For 13 crystals that contain tantalum, the table gives the formation energy, density and mean nearest-neighbour distance as we calculate them with PET-MAD-S 1.6, using UPET.

| crystal | structure | formation energy (eV/atom) | density (g/cm³) | mean nearest-neighbour distance (Å) |
|---|---|---|---|---|
| Ta3Nb3Sn2 | Pmm2 | −0.154 | 11.8 | 2.71 |
| Ta2CdMo | Heusler | 0.289 | 13.4 | 2.84 |
| TaW3 | P2/m | −0.057 | 18.6 | 2.76 |
| ZrTaSi2 | Cmmm | −0.359 | 8.0 | 2.62 |
| HfTaAl4 | F-43m | −0.404 | 8.0 | 2.72 |
| TaNbW12 | Cmmm | −0.026 | 18.1 | 2.75 |
| Ta2NbN3 | P-62c | −1.297 | 12.0 | 2.07 |
| Ta5VC6 | P-3m1 | −0.703 | 13.2 | 2.20 |
| ZrTaV4 | F-43m | −0.014 | 8.4 | 2.70 |
| Ta2V | I4/mmm | −0.021 | 13.7 | 2.74 |
| Ta3Nb | Cmmm | 0.000 | 14.5 | 2.86 |
| HfTaCN | P3m1 | −1.242 | 14.1 | 2.23 |
| TaNbVC3 | P-3m1 | −0.659 | 9.5 | 2.17 |

The mean nearest-neighbour distance ranges from 2.07 Å for Ta2NbN3 to 2.86 Å for Ta3Nb. The formation energy tends to rise with the mean nearest-neighbour distance: where the mean nearest-neighbour distance is larger, the formation energy is mostly higher too. TaW3 and ZrTaV4 go against this tendency. The mean nearest-neighbour distance of TaW3 is larger (2.76 Å against 2.70 Å), yet its formation energy is lower (−0.057 eV/atom against −0.014 eV/atom).